### Crystals that contain niobium and their product of resistivity and mean free path and Drude plasma energy

For 6 crystals that contain niobium, the product of resistivity and mean free path and Drude plasma energy were calculated with LDA, using SIESTA. The results are given in the following table. Structural relaxation had been carried out separately, with PBEsol, prior to these calculations. The mean atomic mass required no calculation of the crystal and was obtained from the formula alone.

```json
[
  {"crystal": "NbSiC2 (R3m)", "mean atomic mass (u)": 36, "resistivity × mean free path (×10⁻¹⁶ Ω m²)": 13.635, "Drude plasma energy (eV)": 3.858},
  {"crystal": "NbSiC2 (P-4m2)", "mean atomic mass (u)": 36, "resistivity × mean free path (×10⁻¹⁶ Ω m²)": 10.070, "Drude plasma energy (eV)": 4.615},
  {"crystal": "NbMoN2 (Pmm2)", "mean atomic mass (u)": 54, "resistivity × mean free path (×10⁻¹⁶ Ω m²)": 10.555, "Drude plasma energy (eV)": 4.964},
  {"crystal": "ZrNbC2 (P4/mmm)", "mean atomic mass (u)": 52, "resistivity × mean free path (×10⁻¹⁶ Ω m²)": 10.145, "Drude plasma energy (eV)": 5.906},
  {"crystal": "NbWMo2 (Cmmm)", "mean atomic mass (u)": 117, "resistivity × mean free path (×10⁻¹⁶ Ω m²)": 8.347, "Drude plasma energy (eV)": 7.342},
  {"crystal": "TaNbMo2 (Cmmm)", "mean atomic mass (u)": 116, "resistivity × mean free path (×10⁻¹⁶ Ω m²)": 6.863, "Drude plasma energy (eV)": 7.815}
]
```

Crystals with a larger product of resistivity and mean free path generally had a lower Drude plasma energy. An exception to this tendency was NbMoN2: its product of resistivity and mean free path was larger than that of NbSiC2 (P-4m2) (10.555 ×10⁻¹⁶ Ω m² against 10.070 ×10⁻¹⁶ Ω m²), yet its Drude plasma energy was higher (4.964 eV against 4.615 eV).